## Table of mean nearest-neighbour distance, band gap and density for crystals with the zinc-blende structure

We calculated the mean nearest-neighbour distance, band gap and density of 12 crystals with the zinc-blende structure. The method was LAK, and the program was VASP.

```
crystal  mean nearest-neighbour distance (Å)  band gap (eV)  density (g/cm³)
PtSb                                  2.6235            0.0              9.5
BAs                                   2.0913            1.7              5.1
HfN                                   2.1296            0.0             10.7
HgSe                                  2.7362            0.0              7.4
ZnSe                                  2.4897            2.1              5.0
TiGe                                  2.5745            0.6              3.8
HgTe                                  2.9109            0.0              7.2
InSb                                  2.8995            0.0              5.2
GaSb                                  2.7101            0.2              5.2
TaGe                                  2.5593            0.0              8.2
AlSb                                  2.7138            1.7              4.0
ScN                                   2.1331            2.9              3.3
```

- As a rule, the density is lower where the band gap is larger. The rule does not always hold.
- TiGe and ZnSe are a counterexample. With 2.1 eV against 0.6 eV, ZnSe has the larger band gap. But its density is higher: 5.0 g/cm³, against 3.8 g/cm³ for TiGe.
- Of all crystals here, HfN has the highest density. Its value is 10.7 g/cm³. The lowest density belongs to ScN, with 3.3 g/cm³.